**Calculated electron affinity, band gap and ionisation energy for films with (110) faces that contain oxygen**

This table lists the electron affinity, band gap and ionisation energy of 6 films with (110) faces that contain oxygen. We calculate all values with r2SCAN in VASP. We take the crystal structures from relaxations carried out with PBEsol.

| crystal | crystal structure | film | electron affinity (eV) | band gap (eV) | ionisation energy (eV) |
|---|---|---|---|---|---|
| ZrO2(110) | I4_1/amd | 8.5 Å | 2.5 | 4.144 | 6.6 |
| ZrSiO4(110) | F-43m | 5.8 Å | 3.9 | 1.632 | 5.5 |
| ZrSiSeO3(110) | – | 9 Å, Se at the surface | 4.0 | 1.581 | 5.6 |
| Ge2N2O(110) | Cmc2_1 | 19.7 Å | 4.3 | 2.555 | 6.9 |
| Zr3W2O10(110) | – | 7 Å, W at the surface | 4.5 | 0.792 | 5.2 |
| SnO2(110) | rutile | 6.8 Å | 6.5 | 1.572 | 8.1 |

The table's largest band gap belongs to ZrO2(110) (4.144 eV), its smallest to Zr3W2O10(110) (0.792 eV). The data show a tendency for the electron affinity to fall as the band gap rises, so crystals with a larger band gap mostly show a smaller electron affinity. The tendency does not hold for Ge2N2O(110) and ZrSiO4(110). Although Ge2N2O(110) has a larger band gap (2.555 eV, against 1.632 eV for ZrSiO4(110)), its electron affinity of 4.3 eV is larger than the 3.9 eV of ZrSiO4(110).